We calculated the mean nearest-neighbour distance and shear modulus of 8 crystals that contain antimony with PBE+D4, using CP2K 2026.2. The results are collected in the table.

\begin{tabular}{lrr}
\hline
crystal & mean nearest-neighbour distance (Å) & shear modulus (GPa) \\
\hline
K3SbTe4 (I-43m) & 3.043 & 6 \\
AlSb (zinc blende) & 2.667 & 30 \\
In4SbAsP2 (P-4m2) & 2.624 & 25 \\
AlInSbAs (Pmm2) & 2.588 & 27 \\
Al2SbAs (P-4m2) & 2.533 & 35 \\
Al2SbAs (R3m) & 2.517 & 35 \\
Al2SbP (P-4m2) & 2.467 & 38 \\
Al6Sb2As3P (Cm) & 2.455 & 38 \\
\hline
\end{tabular}

There was a general trend in the table for the shear modulus to be lower when the mean nearest-neighbour distance was larger. An exception to this was found in AlSb compared with In4SbAsP2: 2.667 Å against 2.624 Å for the mean nearest-neighbour distance, which is larger for AlSb, but 30 GPa against 25 GPa for the shear modulus, which is higher for AlSb. Of the crystals in the table, K3SbTe4 had the largest mean nearest-neighbour distance (3.043 Å) and Al6Sb2As3P the smallest mean nearest-neighbour distance (2.455 Å).